## Lattice parameter a and minimum optical phonon frequency computed for crystals of space group P-43m that contain sulfur

The table lists the lattice parameter a and minimum optical phonon frequency of 7 crystals of space group P-43m that contain sulfur, calculated with PBEsol in the unnamed code.

| crystal | a (Å) | min. optical phonon at Γ (cm⁻¹) |
|---|---|---|
| Mg3ZnS4 | 5.58 | 102.6 |
| TaCu3S4 | 5.43 | 88.4 |
| Zn4SeS3 | 5.43 | 80.6 |
| NbCu3S4 | 5.42 | 90.7 |
| VCu3S4 | 5.32 | 95.1 |
| Li4SO | 4.67 | 16.6 |
| Be4S3O | 4.59 | 238.6 |

No clear trend links the minimum optical phonon frequency to the lattice parameter a across these crystals.